Table of ionisation energy and minimum direct gap for films that contain zirconium

The table below lists the ionisation energy and minimum direct gap of 10 films that contain zirconium. All values were calculated with PBEsol in SIESTA. The crystal structures used here were relaxed beforehand with PBE.

```
crystal         crystal structure    film  ionisation energy (eV)  minimum direct gap (eV)
ZrTiS4(010)                P2_1/m   3.7 Å                    6.16                     1.50
MgZrN2(11-20)                R-3m   8.0 Å                    3.50                     0.76
Li2ZrO3(010)                 C2/c   9.1 Å                    5.42                     3.08
ZrTiO4(100)                  C2/m  15.4 Å                    5.85                     2.01
ZrO2(100)                  Pca2_1  10.6 Å                    6.99                     3.64
MgZrO3(11-20)                 R3c  10.7 Å                    6.39                     3.84
ZrHfO4(010)                    Pc  15.2 Å                    6.88                     3.41
Sr2ZrTiO6(100)               I4/m  11.4 Å                    5.79                     2.90
ZrGeO4(100)                 I-4m2   3.9 Å                    7.66                     3.18
ZrSiC2(11-20)                 R3m   9.9 Å                    3.33                     0.84
```

In this table, a larger minimum direct gap mostly goes along with a higher ionisation energy. ZrTiS4(010) and Li2ZrO3(010) are one counterexample. The minimum direct gap of Li2ZrO3(010) (3.08 eV) is larger than that of ZrTiS4(010) (1.50 eV), but the ionisation energy of Li2ZrO3(010) (5.42 eV) is lower than that of ZrTiS4(010) (6.16 eV). A further exception concerns MgZrO3(11-20) and ZrGeO4(100). MgZrO3(11-20) has the larger minimum direct gap of the two (3.84 eV against 3.18 eV), yet its ionisation energy of 6.39 eV is lower than the 7.66 eV of ZrGeO4(100). If only the 7 crystals that contain oxygen are considered, the mean minimum direct gap is 3.15 eV. The remaining crystals give a mean of 1.03 eV. The largest minimum direct gap in the table belongs to MgZrO3(11-20) (3.84 eV), and the smallest to MgZrN2(11-20) (0.76 eV).